Calculated here with LDA in VASP: maximum atomic spin moment and work function of 12 films that contain iron, one row per crystal.

\begin{tabular}{lrrrr}
\hline
crystal & crystal structure & film & max. spin moment of an atom (μB) & work function (eV) \\
\hline
LiFeS2(10-10) & P-3m1 & 5.8 Å & 0.0 & 5.089 \\
RbFeMo2O8(10-10) & P-3m1 & 4.9 Å & 0.6 & 4.985 \\
FeNiB2(010) & Amm2 & 5.6 Å & 1.4 & 5.104 \\
Cr3Fe2(100) & C2/m & 17.1 Å & 1.4 & 4.643 \\
TiFeCoRe(110) & P4mm & 4.2 Å & 1.5 & 4.675 \\
TiFe2(10-10) & P6\_3/mmc & 4.0 Å & 1.7 & 4.336 \\
Fe3NiB2(110) & Fmm2 & 7.0 Å & 2.3 & 4.919 \\
FeCoRuSi(110) & F-43m & 4.0 Å & 2.6 & 5.065 \\
Fe2Co(010) & Cmmm & 17.6 Å & 2.6 & 5.234 \\
FeCo2Pt(010) & C2/m & 3.9 Å & 2.8 & 5.078 \\
Fe2Au3(111) & – & 12 Å, Fe at the surface & 2.9 & 4.850 \\
Fe2Hg3Pd5(110) & – & 11 Å, Fe at the surface & 3.2 & 4.883 \\
\hline
\end{tabular}

Range of work function: from 4.336 eV for TiFe2(10-10) up to 5.234 eV for Fe2Co(010). Knowing the maximum atomic spin moment of a crystal here says little about its work function.